Debye temperature, maximum zone-centre phonon frequency without LO shift and shear modulus of crystals of space group C2/m

Calculations with PET-OMat-S in UPET 0.3.1 were carried out for 14 crystals of space group C2/m. The table lists the resulting Debye temperature, maximum zone-centre phonon frequency without LO shift and shear modulus.

```
crystal       elastic Debye temperature (K)  max. phonon at Γ, no LO shift (cm⁻¹)  shear modulus (GPa)
Ti4CN3                               887.00                                 671.1                172.5
HfTiN2                               572.65                                 598.1                143.2
Hf2TaNbC4                            567.90                                 692.1                183.8
ZrHf2TiN4                            544.47                                 545.8                138.0
Hf3Co4Ni2Si6                         436.88                                 505.8                 85.1
Al5Ni2                               432.12                                 377.2                 41.6
Al5Co2Ir3                            415.87                                 372.2                 91.5
Al5Cu3Ag2                            346.97                                 329.9                 39.0
Ni3P2Cl2                             341.78                                 370.4                 31.0
TaPb2BiO6                            270.61                                 721.6                 39.2
Pb5SeS4                              202.67                                 205.9                 25.5
Pb7Te2S5                             188.54                                 203.8                 23.2
Pb6Te3Se2S                           167.39                                 139.8                 20.0
In2Ag3Sn2                            163.26                                 142.2                 15.7
```

A higher Debye temperature mostly went together with a higher shear modulus. Ti4CN3 and Hf2TaNbC4 went against this trend. Ti4CN3 had the higher Debye temperature of the two (887.00 K against 567.90 K), yet its shear modulus was lower: 172.5 GPa against 183.8 GPa. Of the entries, 3 contain nitrogen. Their mean Debye temperature was 668.04 K, against 321.27 K for the others.